# Calculated density of states near the Fermi level and Fermi velocity for crystals that contain tantalum

Quantum ESPRESSO was used with rev-vdW-DF2 to calculate density of states near the Fermi level and Fermi velocity. The calculations cover 6 crystals that contain tantalum. The table below gives the results. Structure relaxation was done in a separate step with PBE. Unlike the other values, the mean atomic mass requires no calculation. The formula determines it.

```
crystal        DOS within 0.2 eV of the Fermi level (states/eV per atom)  mean atomic mass (u)  mean Fermi velocity (×10⁵ m/s)
HfTaSiC (R3m)                                                        0.6                 99.88                           4.219
TaNbSiC (R3m)                                                        0.7                 78.49                           4.941
TaWCN (P3m1)                                                         0.3                 97.70                           2.912
TaNbC2 (R-3m)                                                        0.4                 74.47                           7.293
TaWPC (P3m1)                                                         0.9                101.94                           2.670
ZrTaSiC (R3m)                                                        0.6                 78.07                           4.040
```

The highest Fermi velocity in the table is that of TaNbC2, 7.293 ×10⁵ m/s. The lowest is that of TaWPC, 2.670 ×10⁵ m/s. As a rule, the Fermi velocity is lower in crystals whose mean atomic mass is higher. HfTaSiC and TaWCN are an example of an exception. Although the mean atomic mass of HfTaSiC is higher, at 99.88 u against 97.70 u, its Fermi velocity is higher, at 4.219 ×10⁵ m/s against 2.912 ×10⁵ m/s.